**Mean nearest-neighbour distance and surface energy in a set of films with (001) faces**

This table gathers calculated mean nearest-neighbour distance and surface energy for 14 films with (001) faces. The calculations were done in SevenNet 0.13.0 with SevenNet-l3i5.

```
crystal         crystal structure    film  mean nearest-neighbour distance (Å)  surface energy (J/m²)
GeO2(001)                  rutile   8.7 Å                                 1.84                  1.796
FeB(001)                     Pnma   5.9 Å                                 1.90                  2.656
LuNbO4(001)                  P2/c   7.8 Å                                 1.95                  0.795
Sr2CuO3(001)                 Immm  12.5 Å                                 2.15                  0.587
FeCo(001)                    Imma   4.0 Å                                 2.29                  1.925
La4Y2O9(001)                 C2/m   8.8 Å                                 2.31                  0.514
Ba2PbO4(001)               I4/mmm  19.9 Å                                 2.33                  0.504
CoIrSi2(001)                 P2_1  13.7 Å                                 2.33                  1.165
CdO(001)                rock salt  14.1 Å                                 2.37                  0.521
FeCoNi(001)                  P2/m  12.3 Å                                 2.46                  1.244
In2Ni3Bi2(001)               C2/m   5.2 Å                                 2.57                  0.544
Sr2NF(001)                  Fd-3m  13.2 Å                                 2.59                  0.411
CuW(001)                     Cmme   8.0 Å                                 2.60                  5.033
Mo(001)                       bcc   7.8 Å                                 2.68                  3.515
```

Sorting by mean nearest-neighbour distance leaves the surface energy without a clear pattern. Compare In2Ni3Bi2(001) and CuW(001). Their mean nearest-neighbour distances are close, at 2.57 Å and 2.60 Å, while the surface energy is 0.544 J/m² for In2Ni3Bi2(001) and 5.033 J/m² for CuW(001).